**Density and effective hole mass in crystals of space group Cm that contain phosphorus**

Below are 10 crystals of space group Cm that contain phosphorus. For each, the density and effective hole mass are given. The values come from LDA calculations in SIESTA.

```json
[
  {"crystal": "AlGa4Sb2As2P", "density (g/cm³)": 5.1, "hole mass (mₑ)": 0.10},
  {"crystal": "Ga4In2As3P3", "density (g/cm³)": 5.0, "hole mass (mₑ)": 0.10},
  {"crystal": "AlGa4Sb2AsP2", "density (g/cm³)": 4.9, "hole mass (mₑ)": 0.13},
  {"crystal": "Al2In4As3P3", "density (g/cm³)": 4.7, "hole mass (mₑ)": 0.14},
  {"crystal": "Ga4In2AsP5", "density (g/cm³)": 4.6, "hole mass (mₑ)": 0.16},
  {"crystal": "Ga2AsP", "density (g/cm³)": 4.8, "hole mass (mₑ)": 0.16},
  {"crystal": "AlGa5As2P4", "density (g/cm³)": 4.3, "hole mass (mₑ)": 0.20},
  {"crystal": "Al2Ga2InP5", "density (g/cm³)": 3.7, "hole mass (mₑ)": 0.27},
  {"crystal": "Al3GaIn2P6", "density (g/cm³)": 3.6, "hole mass (mₑ)": 0.34},
  {"crystal": "Al2PN", "density (g/cm³)": 2.8, "hole mass (mₑ)": 0.43}
]
```

The highest density belongs to AlGa4Sb2As2P, at 5.1 g/cm³. The lowest density belongs to Al2PN, at 2.8 g/cm³. The density and the effective hole mass tend to move in opposite directions. A higher density usually comes with a smaller effective hole mass. An exception: Ga2AsP has a higher density than Al2In4As3P3 (4.8 g/cm³ against 4.7 g/cm³). Its effective hole mass is larger all the same (0.16 mₑ against 0.14 mₑ). Crystals that contain arsenic: 7 entries, mean density 4.8 g/cm³. All others: mean density 3.4 g/cm³.